Volume per atom and maximum zone-centre phonon frequency without LO shift for crystals that contain fluorine

The table gives volume per atom and maximum zone-centre phonon frequency without LO shift for 9 crystals that contain fluorine, calculated with PET-MAD-S 1.6 in UPET 0.3.1.

```
crystal             volume per atom (Å³)  max. phonon at Γ, no LO shift (cm⁻¹)
Cs3Br2F (P-6m2)                     40.3                                   156
RbF (P6_3/mmc)                      27.1                                   187
Y2Cl3F3 (P-6m2)                     17.0                                   395
Sc2Cl3F3 (P-6m2)                    15.9                                   418
K2CdCl2F2 (I4/mmm)                  26.1                                   428
ZrPb3F10 (Pmmm)                     14.0                                   512
ScTlF4 (P4/mmm)                     17.8                                   512
SrLiAlF6 (P312)                     12.7                                   584
ScHfN2F (P-6m2)                     13.0                                   785
```

Crystals with a larger volume per atom mostly have a lower maximum zone-centre phonon frequency without LO shift. K2CdCl2F2 goes against this. Its volume per atom is larger than that of Y2Cl3F3 (26.1 Å³ against 17.0 Å³), yet its maximum zone-centre phonon frequency without LO shift is higher (428 cm⁻¹ against 395 cm⁻¹). The maximum zone-centre phonon frequency without LO shift ranges from 156 cm⁻¹ for Cs3Br2F to 785 cm⁻¹ for ScHfN2F. Whether every one of these crystals can actually be made is not something these calculations reveal. Some are known only on paper.